I ran r2SCAN calculations in VASP for 13 crystals of space group Fm-3m, and the table collects the resulting mean nearest-neighbour distance, formation energy, band gap and density.

```
crystal    mean nearest-neighbour distance (Å)  formation energy (eV/atom)  band gap (eV)  density (g/cm³)
Rb2SiF6                                   1.99                     -3.4198          8.321             3.53
CaSiF6                                    1.76                     -3.7652          8.301             2.47
K3ScCl6                                   2.79                     -2.2902          4.587             1.99
K2SnCl6                                   2.68                     -1.7005          2.982             2.72
Cs2TeCl6                                  2.82                     -1.5240          2.900             3.42
K2CuPbI6                                  3.10                     -1.0010          0.000             4.51
K2TaCl6                                   2.64                     -1.8437          0.000             3.26
Sr2LaZrO6                                 2.29                     -3.0826          0.000             5.06
Ba3WSe6                                   2.82                     -1.2891          0.000             5.39
In3W                                      3.01                      0.9337          0.000            10.43
In3Sn                                     3.27                      0.0627          0.000             7.14
K2InAuCl6                                 2.77                     -1.4236          0.000             3.58
Nb3W                                      2.83                     -0.0040          0.000            10.98
```

The mean nearest-neighbour distances range from 1.76 Å for CaSiF6 up to 3.27 Å for In3Sn. I see a general tendency for the formation energy to be higher when the mean nearest-neighbour distance is larger. It is a tendency, not a law. K3ScCl6 and K2SnCl6 break the pattern. With 2.79 Å, K3ScCl6 has the larger mean nearest-neighbour distance (against 2.68 Å for K2SnCl6), while its formation energy of -2.2902 eV/atom is lower than the -1.7005 eV/atom of K2SnCl6. Nearly equal mean nearest-neighbour distances need not mean similar formation energies. K3ScCl6 has 2.79 Å and -2.2902 eV/atom, Nb3W has 2.83 Å and -0.0040 eV/atom.